## The density and volume per atom of crystals that contain lanthanum

For this report I calculated the density and volume per atom of 11 crystals that contain lanthanum with PET-MAD-S 1.6, using UPET 0.3.1, and the results are collected in the table. The column with the mean atomic mass only depends on the formula, so it is not a calculated result.

```
crystal,structure,mean atomic mass (u),density (g/cm³),volume per atom (Å³)
LaAg3B2,P6/mmm,81,8.45,15.86
CaLiLaHf3O9,P3m1,58,6.93,13.83
LaVN2F2,Imma,43,4.35,16.26
LaSF,P4/nmm,63,5.50,19.12
LaInRh,P-62m,119,8.54,23.11
LaRuSi3,I4mm,65,5.97,18.02
LaPt,Cmcm,167,11.05,25.09
LaPd5,P6/mmm,112,10.05,18.48
LaHO,Fddd,52,5.00,17.26
KLaTiO4,P4/nmm,41,4.86,14.16
LaRu2Ge2,I4/mmm,97,8.54,18.91
```

As far as I can see, the mean atomic mass tends to be higher where the volume per atom is larger, with some exceptions. For LaVN2F2 and CaLiLaHf3O9, the relation is reversed. The volume per atom of LaVN2F2 is larger (16.26 Å³ against 13.83 Å³), but its mean atomic mass is lower (43 u against 58 u).

Likewise, LaSF has a larger volume per atom than LaAg3B2 (19.12 Å³ and 15.86 Å³), while the mean atomic mass I calculated for LaSF, 63 u, is lower than the 81 u I got for LaAg3B2. The volume per atom ranges from 13.83 Å³ for CaLiLaHf3O9 to 25.09 Å³ for LaPt. If I only take the 3 crystals that contain oxygen, the mean volume per atom is 15.08 Å³. The other crystals give a mean of 19.36 Å³.